## Crystals that contain indium compared by band gaps

For 7 crystals that contain indium, the band gaps were calculated with revPBE+D3 in SIESTA 5.4.2, and the results are collected below. The geometries were taken from an earlier relaxation with PBE, a method different from the one used here. The column with the mean atomic mass comes from the formula of each crystal, not from the calculations.

```
crystal,mean atomic mass (u),band gap (eV)
In4Sb2AsP (Pm),101.1,0.000
Ga2In2As3P (R3m),78.1,0.000
AlGaIn2As3P (R3m),72.8,0.166
AlInCu2O4 (P-3m1),41.6,0.680
Al2In2As3P (R3m),67.4,0.697
AlInCu2O4 (P312),41.6,0.875
AlInCu2O4 (P-31m),41.6,0.943
```

The mean band gap is 0.833 eV for the 3 crystals that contain oxygen and 0.216 eV for those that do not. The band gap and the mean atomic mass largely run against each other: a larger band gap usually comes with a lower mean atomic mass. Not every pair fits, however. Compared with AlInCu2O4 (P-3m1), Al2In2As3P has the larger band gap, 0.697 eV against 0.680 eV, and still its mean atomic mass of 67.4 u is higher than the 41.6 u of AlInCu2O4 (P-3m1).